On the density, mean nearest-neighbour distance and maximum atomic spin moment of crystals that contain nickel

The following table gathers calculated density, mean nearest-neighbour distance and maximum atomic spin moment for 10 crystals that contain nickel. The calculations were performed in VASP at the PBE level.

| crystal | structure | density (g/cm³) | mean nearest-neighbour distance (Å) | max. spin moment of an atom (μB) |
|---|---|---|---|---|
| NiIr | Imma | 16.154 | 2.5999 | 0.263 |
| NiMo6Se8 | R-3 | 6.980 | 2.4977 | 0.474 |
| La2NiO4 | Cmce | 6.925 | 2.1697 | 1.022 |
| In4Co3Ni3AgPd | Pm | 8.333 | 2.5577 | 1.500 |
| Co5NiPd | Cm | 9.410 | 2.4705 | 1.780 |
| MnNi6S8 | Fm-3m | 5.164 | 2.3449 | 2.701 |
| Fe2Co3Ni3 | P-4m2 | 8.704 | 2.4871 | 2.760 |
| FeNi3 | Fm-3m | 8.598 | 2.4411 | 2.855 |
| MnFe3Ni3Pd | P4mm | 8.568 | 2.5342 | 3.476 |
| Mn6FeNi7 | P4/mmm | 7.664 | 2.5162 | 3.544 |

At 3.544 μB, the maximum atomic spin moment of Mn6FeNi7 is the largest in the table, whereas that of NiIr, at 0.263 μB, is the smallest. Knowing the maximum atomic spin moment of a crystal in this set would tell one little about its mean nearest-neighbour distance. The 4 crystals that contain iron have a mean maximum atomic spin moment of 3.159 μB, the remainder one of 1.290 μB.